**Calculated density of states near the Fermi level and substitution energy of zinc-doped crystals**

The following table contains calculated values of the density of states near the Fermi level and substitution energy for 13 zinc-doped crystals. The calculations were carried out in the unnamed code with r2SCAN.

\begin{tabular}{lrrrr}
\hline
crystal & crystal structure & defect & DOS within 0.4 eV of the Fermi level (states/eV per atom) & substitution energy (eV) \\
\hline
AlAg6Bi & Pmm2 & Zn-doped, cell of 32 atoms & 0.255 & 0.1 \\
GaCu6Sn & P-6m2 & Zn-doped, cell of 48 atoms & 0.270 & 0.1 \\
TaAl5Rh4 & P4/mmm & Zn-doped, cell of 40 atoms & 0.272 & 1.0 \\
BaMgAgGe2 & I-4m2 & Zn-doped, cell of 45 atoms & 0.274 & 0.6 \\
MnAl12 & Im-3 & Zn-doped, cell of 26 atoms & 0.293 & 0.2 \\
Cu3Au & Cu3Au type & Zn-doped, cell of 32 atoms & 0.293 & 0.0 \\
LuInAu2 & Heusler & Zn-doped, cell of 32 atoms & 0.321 & 0.8 \\
WN & WC type & Zn-doped, cell of 36 atoms & 0.430 & -1.0 \\
La4InTe3 & I4/mmm & Zn-doped, cell of 32 atoms & 0.508 & 0.9 \\
TiAu & P4/nmm & Zn-doped, cell of 32 atoms & 0.527 & 0.5 \\
CoSi & CsCl type & Zn-doped, cell of 32 atoms & 0.537 & 3.5 \\
Y3Ti3Al2C2 & P4mm & Zn-doped, cell of 30 atoms & 0.618 & 0.5 \\
Nb & bcc & Zn-doped, cell of 32 atoms & 1.292 & 0.0 \\
\hline
\end{tabular}

In this set of crystals, the density of states near the Fermi level shows no clear dependence on the substitution energy. The substitution energy ranges from -1.0 eV for Zn-doped WN to 3.5 eV for Zn-doped CoSi.

Defect energies are for neutral defects, with atoms exchanged with the pure elements.